# Mean nearest-neighbour distance, formation energy and density in a set of crystals that contain mercury

The mean nearest-neighbour distance, formation energy and density shown here for 14 crystals that contain mercury were obtained by calculation, with r2SCAN as the method and VASP as the program.

```
crystal,structure,mean nearest-neighbour distance (Å),formation energy (eV/atom),density (g/cm³)
Ga2HgSe4,I-4,2.46,-0.602,5.947
Cd2Hg2Te3Se,R3m,2.77,-0.387,6.662
Zn2Cd9HgS12,Cm,2.47,-0.767,4.891
ZnHg2PbSe4,R3m,2.64,-0.399,6.872
HgSnPbS3,P3m1,2.86,-0.368,7.186
HgPbTeSe,P3m1,2.84,-0.247,6.851
Cd5HgS6,Cm,2.55,-0.694,5.168
Al2HgTe4,I-4,2.67,-0.479,5.505
Cd5Hg3Te8,Pm,2.84,-0.417,6.402
CaHgO2,R-3m,2.08,-1.918,6.483
Hg5Se2S3,Cm,2.59,-0.210,7.585
Cu4Hg2GePbSe2S6,Cm,2.35,-0.311,6.105
KHg2,Imma,3.24,-0.298,7.678
Zn2Hg3Te4Se,Imm2,2.66,-0.344,6.987
```

There is a tendency here: where the formation energy is higher, the density is mostly higher as well. The tendency does not always hold. For Al2HgTe4 the formation energy is -0.479 eV/atom, for CaHgO2 it is -1.918 eV/atom. The density of Al2HgTe4 is 5.505 g/cm³, which is lower than the 6.483 g/cm³ of CaHgO2. Among the crystals, 4 contain cadmium. Their mean density is 5.781 g/cm³, whereas that of the others is 6.720 g/cm³. No crystal in the table exceeds KHg2 in density, which reaches 7.678 g/cm³ there, and none falls below Zn2Cd9HgS12, at 4.891 g/cm³.